Calculated minimum direct gap, electron affinity and ionisation energy of films that contain oxygen

Each row gives minimum direct gap, electron affinity and ionisation energy for one of 11 films that contain oxygen. The values come from MS2 calculations in VASP 6.6.1. All structures had first been relaxed using PBE.

| crystal | crystal structure | film | minimum direct gap (eV) | electron affinity (eV) | ionisation energy (eV) |
|---|---|---|---|---|---|
| CaMoO4(001) | I4_1/a | 8.7 Å | 3.49 | 4.184 | 7.67 |
| SiO2(100) | rutile | 6.4 Å | 5.03 | 4.002 | 8.98 |
| ZrTiO4(100) | I-4m2 | 5.9 Å | 3.09 | 3.876 | 6.77 |
| NaTaO3(100) | Cmcm | 10.8 Å | 3.61 | 3.565 | 7.18 |
| TeO2(010) | P2_12_12_1 | 10.2 Å | 3.11 | 2.953 | 5.98 |
| MgO(110) | rock salt | 6.0 Å | 2.16 | 2.678 | 4.83 |
| ScAlO3(001) | Pnma | 5.0 Å | 3.47 | 2.640 | 6.11 |
| LaAuO2(11-20) | R-3m | 7.8 Å | 2.66 | 1.819 | 4.43 |
| BaO2(001) | I4/mmm | 10.4 Å | 2.79 | 1.770 | 4.56 |
| YScO3(11-20) | P3m1 | 7.1 Å | 3.37 | 1.447 | 4.57 |
| Ba2HfO4(001) | I4/mmm | 20.4 Å | 3.12 | 0.725 | 3.71 |

A higher ionisation energy tends to go with a larger minimum direct gap. This is a tendency, not a strict rule. The tendency does not hold for MgO(110) and Ba2HfO4(001). Here MgO(110) has the higher ionisation energy, 4.83 eV against 3.71 eV, but a smaller minimum direct gap, 2.16 eV against 3.12 eV. Of all crystals listed, SiO2(100) has the largest minimum direct gap (5.03 eV) and MgO(110) the smallest (2.16 eV).